### Computed mean nearest-neighbour distance and surface energy of films with (010) faces that contain tungsten

This entry collects the mean nearest-neighbour distance and surface energy of 14 films with (010) faces that contain tungsten. All values come from EAM calculations run in LAMMPS.

```
crystal,crystal structure,film,mean nearest-neighbour distance (Å),surface energy (J/m²)
W5Mo(010),Cmmm,13.5 Å,2.727,2.616
W4Mo(010),Fmmm,8.9 Å,2.718,2.486
W3Mo(010),Immm,8.9 Å,2.717,2.457
TaW3(010),Cmmm,4.5 Å,2.716,2.394
WMo(010),Cmmm,11.2 Å,2.716,2.384
TaW3Mo(010),Fmm2,4.5 Å,2.707,2.363
TaW2(010),Fmmm,6.9 Å,2.744,2.355
WMo2(010),Fmmm,4.4 Å,2.689,2.296
Ta2W3Mo(010),Cmm2,4.5 Å,2.714,2.278
TaW(010),Cmmm,11.6 Å,2.763,2.262
WMo3(010),Cmmm,4.4 Å,2.689,2.259
TiW(010),Cmmm,13.7 Å,2.763,1.925
AgW2(010),Fmmm,4.4 Å,2.713,1.838
Ag2W3(010),Fmmm,8.9 Å,2.752,1.767
```

Within this table there is no discernible connection between the mean nearest-neighbour distance and the surface energy. A mean surface energy of 2.392 J/m² is found for the 8 crystals that contain molybdenum, compared with 2.090 J/m² for all other entries.